# Band gap and electron affinity across a set of films that contain phosphorus

Below are band gap and electron affinity for 12 films that contain phosphorus. Every value is a calculated result. The calculations used HSE06@PBE and were run in GPAW 26.7.0. Before these calculations, the structures had been relaxed with PBE.

\begin{tabular}{lrrrr}
\hline
crystal & crystal structure & film & band gap (eV) & electron affinity (eV) \\
\hline
AlGa2P3(11-20) & P3m1 & 5.8 Å & 1.211 & 4.8 \\
BP(110) & zinc blende & 9.6 Å & 1.320 & 4.7 \\
AlGa2As2P(11-20) & P3m1 & 6.0 Å & 1.030 & 4.6 \\
Al2GaIn2P5(010) & Cm & 6.0 Å & 1.327 & 4.6 \\
B3SbP2(11-20) & P3m1 & 8.5 Å & 0.811 & 4.4 \\
SrZnCdP2(0001) & – & 15 Å, Zn at the surface & 1.157 & 4.2 \\
Al6Sb2AsP3(100) & C2 & 18.4 Å & 1.365 & 4.2 \\
Ga6As5P(010) & Cm & 12.1 Å & 1.608 & 3.7 \\
GaInP2(100) & Pmn2\_1 & 8.1 Å & 2.384 & 3.5 \\
AlGaInP3(11-20) & P3m1 & 4.0 Å & 2.754 & 3.4 \\
Li4CdP2(11-20) & R-3m & 6.6 Å & 1.542 & 3.2 \\
LiPN2(110) & I-42d & 9.7 Å & 4.409 & 2.6 \\
\hline
\end{tabular}

The electron affinity ranges from 2.6 eV for LiPN2(110) to 4.8 eV for AlGa2P3(11-20). Sorting by electron affinity gives a rough picture of the band gap. Crystals with a larger electron affinity mostly have a smaller band gap. The tendency does not hold for every pair. For AlGa2P3(11-20), the electron affinity is larger than for B3SbP2(11-20) (4.8 eV and 4.4 eV), but the band gap is larger (1.211 eV and 0.811 eV). Another exception is Al2GaIn2P5(010) compared with SrZnCdP2(0001). Al2GaIn2P5(010) has the larger electron affinity, at 4.6 eV against 4.2 eV. Its band gap is nonetheless larger, at 1.327 eV against 1.157 eV.